### A table of crystals that contain oxygen with their minimum direct gaps

The table below lists the minimum direct gaps of 8 crystals that contain oxygen, as calculated with PBE0@PBE in GPAW 26.7.0. The structures on which these results rest had been relaxed with PBEsol beforehand. It should be kept in mind that the mean atomic mass follows from the formula alone and is not a computed result.

| crystal | minimum direct gap (eV) | mean atomic mass (u) |
|---|---|---|
| Si3GeO8 (Immm) | 6.666 | 23.74 |
| Zr2HfO6 (Immm) | 6.315 | 50.77 |
| MgZrAl2O6 (P4/mmm) | 5.402 | 26.55 |
| MgZn3O4 (Pm) | 3.850 | 35.56 |
| GeSnO4 (Pmn2_1) | 3.513 | 42.56 |
| NaTlO (P6_3mc) | 3.377 | 81.12 |
| KNbO2 (P6_3/mmc) | 2.927 | 41.00 |
| Pb2O3 (Cmcm) | 2.539 | 92.48 |

The mean atomic mass and the minimum direct gap tend to move in opposite directions: where the mean atomic mass is higher, the minimum direct gap is mostly smaller. The tendency does not hold in every case. Compare Zr2HfO6 and MgZn3O4: the former has the higher mean atomic mass (50.77 u against 35.56 u), but its minimum direct gap is larger (6.315 eV against 3.850 eV). The minimum direct gap is largest for Si3GeO8, which reaches 6.666 eV, and smallest for Pb2O3, which has 2.539 eV.